# Crystals of space group P3m1 that contain carbon: Young's modulus and volume per atom

We run UPET 0.3.1 with PET-OMat-S on 8 crystals of space group P3m1 that contain carbon and report their calculated Young's modulus and volume per atom in the table.

| crystal | Young's modulus (GPa) | volume per atom (Å³) |
|---|---|---|
| Si3GeSn2C4 | 205.02 | 14.732 |
| Ta3NbC2N2 | 111.58 | 13.789 |
| WMoSiC | 354.78 | 12.618 |
| TaSi3C4 | 287.15 | 11.435 |
| TaV2SiC2 | 335.23 | 11.433 |
| Ta2Nb3MoC6 | 418.63 | 11.201 |
| Hf2VCN2 | 389.39 | 10.999 |
| CrW3CN3 | 442.58 | 9.907 |

The table places Si3GeSn2C4 at the top in volume per atom, with 14.732 Å³, and CrW3CN3 at the bottom, with 9.907 Å³. Crystals with a larger volume per atom mostly have a lower Young's modulus. Si3GeSn2C4 and Ta3NbC2N2 run against this tendency: Si3GeSn2C4 has the larger volume per atom of the two (14.732 Å³ against 13.789 Å³), yet its Young's modulus, 205.02 GPa, is higher than that of Ta3NbC2N2, 111.58 GPa. The calculations do not tell whether each of these crystals can actually be made. Some of them exist only on paper.